For 11 crystals that contain lead, the bulk modulus, maximum zone-centre phonon frequency without LO shift, elastic constant C11 and minimum optical phonon frequency were calculated with PET-MAD-S 1.6, using UPET, and are listed below.

| crystal | bulk modulus (GPa) | max. phonon at Γ, no LO shift (cm⁻¹) | C11 (GPa) | min. optical phonon at Γ (cm⁻¹) |
|---|---|---|---|---|
| Rb2CdPbBr6 (P4/mmm) | 21.9 | 171.9 | 50 | -39 |
| Cs2SnPbCl6 (P4/mmm) | 24.4 | 240.6 | 51 | -70 |
| ZnPb2Te3 (I4/mmm) | 33.5 | 158.1 | 54 | -108 |
| CaAl4PbSe8 (P422) | 37.2 | 445.8 | 51 | 28 |
| GeSnPb2 (R3m) | 40.6 | 182.0 | 64 | 27 |
| Ca2Ga3Pb3 (P-4m2) | 40.7 | 185.3 | 47 | 24 |
| SiSnPb (P3m1) | 43.8 | 335.8 | 62 | 23 |
| Si6GePb3 (R3m) | 59.8 | 451.9 | 101 | 29 |
| GePb6C5 (R3) | 70.5 | 479.4 | 132 | 50 |
| VInPb2O6 (P4/mmm) | 158.3 | 777.0 | 258 | -468 |
| Si4PbC5 (R3m) | 176.8 | 890.4 | 385 | 82 |

- The elastic constant C11 is highest for Si4PbC5, at 385 GPa, and lowest for Ca2Ga3Pb3, at 47 GPa.
- In most cases, a higher elastic constant C11 goes with a higher bulk modulus.
- ZnPb2Te3 and Ca2Ga3Pb3 depart from this tendency. The elastic constant C11 of ZnPb2Te3 is higher (54 GPa against 47 GPa), but its bulk modulus is lower (33.5 GPa against 40.7 GPa).
- The mean elastic constant C11 is 183 GPa among the 3 crystals that contain silicon and 88 GPa among the others.

Imaginary phonon frequencies are reported in the table as negative values. Where they occur, the structure is not stable in this form.